Crystals that contain sulfur: density, elastic constant C12 and elastic constant C11

We ran rVV10 calculations in the unnamed code for 6 crystals that contain sulfur. The table shows the resulting density, elastic constant C12 and elastic constant C11.

<table>
<tr><th>crystal</th><th>density (g/cm³)</th><th>C12 (GPa)</th><th>C11 (GPa)</th></tr>
<tr><td>InGe2BiS5 (P3m1)</td><td>4.9</td><td>49.43</td><td>78</td></tr>
<tr><td>Ge4Se3S (R3m)</td><td>4.8</td><td>27.12</td><td>90</td></tr>
<tr><td>CrCu2S4 (P-42m)</td><td>3.6</td><td>17.45</td><td>106</td></tr>
<tr><td>Hf3MoS8 (P-3m1)</td><td>5.7</td><td>28.75</td><td>140</td></tr>
<tr><td>TaMoTe2S2 (P3m1)</td><td>7.2</td><td>41.74</td><td>141</td></tr>
<tr><td>NbWS4 (P-6m2)</td><td>5.8</td><td>58.99</td><td>193</td></tr>
</table>

Crystals with a higher elastic constant C11 tend to have a higher density as well. Compare CrCu2S4 (elastic constant C11 106 GPa, density 3.6 g/cm³) with InGe2BiS5 (elastic constant C11 78 GPa, density 4.9 g/cm³). CrCu2S4 has the higher elastic constant C11, yet the lower density.